**Calculated defect formation energy, outward shift of the neighbours, density of states near the Fermi level and maximum shift of a host atom of point defects in crystals that contain tantalum**

Below are 10 point defects in crystals that contain tantalum with their defect formation energy, outward shift of the neighbours, density of states near the Fermi level and maximum shift of a host atom. We computed them with PBEsol, using VASP 6.6.1.

| crystal | crystal structure | defect | defect formation energy (eV) | mean outward shift of neighbours (Å) | DOS within 0.4 eV of the Fermi level (states/eV per atom) | max. shift of a host atom (Å) |
|---|---|---|---|---|---|---|
| ScTaB4 | Pmmm | Sc vacancy, cell of 23 atoms | 5.095 | −0.01 | 0.17 | 0.030 |
| HfTa2C3 | P-3m1 | Ta-on-Hf antisite, cell of 48 atoms | 0.862 | −0.03 | 0.27 | 0.035 |
| Zr2TaC3 | P-3m1 | Zr-on-Ta antisite, cell of 24 atoms | −0.436 | 0.05 | 0.23 | 0.048 |
| ZrTaN2 | P-6m2 | Ta-on-Zr antisite, cell of 36 atoms | 1.377 | −0.05 | 0.34 | 0.049 |
| TaVBe2B2 | P-6m2 | B vacancy, cell of 23 atoms | 3.191 | −0.08 | 0.32 | 0.098 |
| TaNb5C2N4 | Cm | Nb vacancy (site 3 of 5), cell of 23 atoms | 3.116 | 0.08 | 0.35 | 0.122 |
| TaN | NiAs type | Ta vacancy, cell of 35 atoms | 0.480 | 0.05 | 0.31 | 0.135 |
| Ta2Nb3N5 | P-6m2 | Nb vacancy (site 1 of 2), cell of 39 atoms | 4.027 | 0.08 | 0.23 | 0.155 |
| TaAl7CuMo2 | Cm | Mo vacancy (next to 9 Al and 3 Cu), cell of 32 atoms | 0.884 | −0.04 | 0.42 | 0.233 |
| TaNbCN | P3m1 | C-on-N antisite, cell of 36 atoms | 1.480 | 0.02 | 0.43 | 0.908 |

The density of states near the Fermi level and the maximum shift of a host atom mostly go together: a higher density of states near the Fermi level usually means a larger maximum shift of a host atom. Compare the Ta-on-Zr antisite in ZrTaN2 and the Nb vacancy in Ta2Nb3N5. The Ta-on-Zr antisite in ZrTaN2 has a higher density of states near the Fermi level (0.34 states/eV per atom, against 0.23 states/eV per atom for the Nb vacancy in Ta2Nb3N5), but a smaller maximum shift of a host atom (0.049 Å, against 0.155 Å). The highest density of states near the Fermi level is found for the C-on-N antisite in TaNbCN (0.43 states/eV per atom), the lowest density of states near the Fermi level for the Sc vacancy in ScTaB4 (0.17 states/eV per atom). All defects are neutral, and their energies refer to exchange of atoms with the pure elements.